**Computed band gaps for crystals of space group P-4m2**

The table holds 9 crystals of space group P-4m2. It lists their band gaps. VASP was used to compute these with r2SCAN. Before these calculations, the structures had been relaxed with PBE. Unlike the other values, the mean atomic mass is not computed. It comes from the formula alone. Whether each of these crystals can be made remains open. Such calculations do not answer it. Some exist only on paper.

| crystal | band gap (eV) | mean atomic mass (u) |
|---|---|---|
| Mg5ZnO6 | 2.78 | 23.57 |
| ScAlN2 | 2.59 | 24.99 |
| GeSn3O8 | 1.27 | 46.40 |
| Mn3CuN | 0.00 | 48.47 |
| Hf3GeO8 | 1.44 | 61.34 |
| ScInHgC2 | 0.29 | 76.88 |
| LiAgSnSb2 | 0.00 | 95.41 |
| Cs2Sn2I3Cl3 | 0.94 | 99.03 |
| Hg2TeSe | 0.00 | 151.94 |

The band gap mostly falls as the mean atomic mass grows. A few crystals may break this pattern. An exception: Cs2Sn2I3Cl3 has a mean atomic mass of 99.03 u, above the 48.47 u of Mn3CuN. Its band gap, 0.94 eV, is larger than the 0.00 eV of Mn3CuN.